The following table gives calculated values for the maximum atomic spin moment and maximum gap near the Fermi level of 8 point defects in crystals that contain carbon. The calculations were carried out in GPAW with PBE. The crystal structures used here had previously been relaxed with PBEsol.

| crystal | crystal structure | defect | max. spin moment of an atom (μB) | max. gap near the Fermi level (eV) |
|---|---|---|---|---|
| CO2 | P4_12_12 | 25% B | 0.091 | 6.577 |
| SiCO4 | C222_1 | B-doped, cell of 24 atoms | 0.100 | 6.452 |
| LiC | Immm | Li vacancy, −1.2% biaxial strain in the (001) plane, cell of 31 atoms | 0.059 | 3.287 |
| GeSiC2 | P3m1 | H interstitial, cell of 37 atoms | 0.144 | 1.823 |
| C | P6_3/mmc | C vacancy, cell of 47 atoms | 0.245 | 1.540 |
| Si4PbC5 | I-4 | Si vacancy, cell of 29 atoms | 0.219 | 0.802 |
| VGaC2 | R3m | V-on-Ga antisite, cell of 28 atoms | 0.001 | 0.784 |
| ScInCS | P3m1 | In vacancy, cell of 35 atoms | 0.060 | 0.617 |

Of the crystals in the table, the C vacancy in C has the largest maximum atomic spin moment, 0.245 μB, and the V-on-Ga antisite in VGaC2 has the smallest, 0.001 μB. The maximum atomic spin moment does not follow the maximum gap near the Fermi level in any clear way here.